## Crystals of space group Fm-3m: net spin moment per atom and mean nearest-neighbour distance

For 16 crystals of space group Fm-3m we calculated the net spin moment per atom and mean nearest-neighbour distance with PBEsol in VASP 6.6.1, and the results are gathered in the table below.

```
crystal    net moment per atom (μB)  mean nearest-neighbour distance (Å)
Sr2CoWO6                      0.300                               2.1027
Sr2CrGeO6                     0.200                               2.0551
Sr2RuBiO6                     0.299                               2.1704
EuAu3                         1.683                               2.9786
Ba2AlRuO6                     0.280                               2.1172
Sr2HgOsO6                     0.200                               2.1494
Cs2MnH6                       0.333                               1.9847
SrRu2SnO6                     0.306                               2.1180
AlFeBi2O6                     0.101                               2.0340
AlRu3                         0.311                               2.6043
Ba2FeCuO6                     0.356                               2.0834
SrZrRu2O6                     0.166                               2.0947
Rb3CeF6                       0.093                               2.5332
MnFePd6                       1.110                               2.7142
SrMn2PbO6                     0.600                               2.0610
Na2LiMnF6                     0.400                               2.0803
```

Knowing the mean nearest-neighbour distance of a crystal here does not tell you much about its net spin moment per atom, since the two are not related in any obvious way. Of all the crystals in the table, EuAu3 has the largest mean nearest-neighbour distance at 2.9786 Å, while Cs2MnH6 has the smallest at 1.9847 Å.